### Maximum atomic spin moments of crystals that contain oxygen

For 9 crystals that contain oxygen, maximum atomic spin moments were calculated with HSEsol, using the unnamed code. The crystal structures were relaxed beforehand with PBE. The atomic mass column is taken from the chemical formula alone.

| crystal | structure | mean atomic mass (u) | max. spin moment of an atom (μB) |
|---|---|---|---|
| Li2CrO3 | Cc | 19.0 | 1.7 |
| VO2 | C2/m | 27.6 | 0.8 |
| Ca4Mn2Ga2O11 | P4/mmm | 30.8 | 2.5 |
| TiNbO4 | I-4m2 | 34.1 | 0.5 |
| Ca4Mn2In2O11 | P4/mmm | 35.6 | 2.5 |
| MoO2 | rutile | 42.6 | 1.2 |
| SrRuO3 | Imma | 47.3 | 1.2 |
| Ba2FeMoO6 | Fm-3m | 52.2 | 3.9 |
| BaSrRuPbO6 | I-4 | 62.9 | 1.6 |

The largest maximum atomic spin moment belongs to Ba2FeMoO6 (3.9 μB), the smallest to TiNbO4 (0.5 μB). Here the mean atomic mass says little about the maximum atomic spin moment.

Not every crystal here is known to be makeable. Calculations of this kind cannot settle that, and some of these crystals exist only on paper.